# Crystals that contain oxygen: calculated minimum direct gap and formation energy

The minimum direct gap and formation energy of 11 crystals that contain oxygen were obtained from PBEsol calculations performed with VASP 6.6.1 and are collected in the table. The mean atomic mass was determined from the formula of each crystal, not from the calculations.

| crystal | structure | mean atomic mass (u) | minimum direct gap (eV) | formation energy (eV/atom) |
|---|---|---|---|---|
| SrCaZr2O6 | Amm2 | 40.61 | 3.83 | -3.32 |
| Ca2ZrTiO6 | P4/mcc | 31.52 | 2.81 | -3.29 |
| Mg2ScAl3O8 | R-3m | 21.61 | 4.47 | -3.13 |
| Zr2SiGeO8 | P3 | 34.26 | 4.72 | -2.77 |
| NbInSi2O8 | I-4m2 | 32.66 | 3.20 | -2.55 |
| Mg3ZnSi2Sn2O12 | P1 | 31.19 | 2.42 | -2.32 |
| BaCa2Sn3O9 | P4/mmm | 47.84 | 2.22 | -2.24 |
| GaCuSi2O6 | C2/c | 28.54 | 2.19 | -2.20 |
| Li2NbSbO6 | P4/m | 32.45 | 2.33 | -2.11 |
| TaVSb2O10 | Amm2 | 45.39 | 1.35 | -1.86 |
| Zn3CdO4 | R-3m | 46.57 | 0.27 | -1.28 |

Of all entries, Zr2SiGeO8 has the largest minimum direct gap and Zn3CdO4 the smallest, with 4.72 eV and 0.27 eV respectively. A tendency is observed for the formation energy to be lower where the minimum direct gap is larger. Not every pair fits. For Zr2SiGeO8 the minimum direct gap is 4.72 eV and the formation energy is -2.77 eV/atom. For SrCaZr2O6 they are 3.83 eV and -3.32 eV/atom. The formation energy of Zr2SiGeO8 is higher, although its minimum direct gap is larger.